## Crystals that contain copper: elastic constants C12

MACE 0.3.16 calculations with MACE-MPA-0 gave the elastic constants C12 of the 10 crystals that contain copper tabulated below. Unlike the other columns, the mean atomic mass comes from the formula alone.

| crystal | structure | C12 (GPa) | mean atomic mass (u) |
|---|---|---|---|
| AlNiCuPt | P4mm | 173 | 86.1 |
| Cu2AgIr | I-4m2 | 163 | 106.8 |
| CoCuAgSn | F-43m | 116 | 87.3 |
| Al2CuAgO4 | P-6m2 | 88 | 36.2 |
| CoCu2Ag3Sn2 | R3m | 87 | 93.4 |
| Al3GaCu4O8 | P-3m1 | 83 | 33.3 |
| Ti7Al4Cu3 | P4mm | 79 | 45.3 |
| CuAg2Bi | P3m1 | 54 | 122.1 |
| Cu2ICl | R-3m | 42 | 72.4 |
| LiLaCu4Ge4 | P4mm | 40 | 69.1 |

No clear link between elastic constant C12 and mean atomic mass appears here. The elastic constant C12 ranges from 40 GPa for LiLaCu4Ge4 to 173 GPa for AlNiCuPt.

Calculations of this kind do not show whether all of these crystals can be made. Some exist only on paper.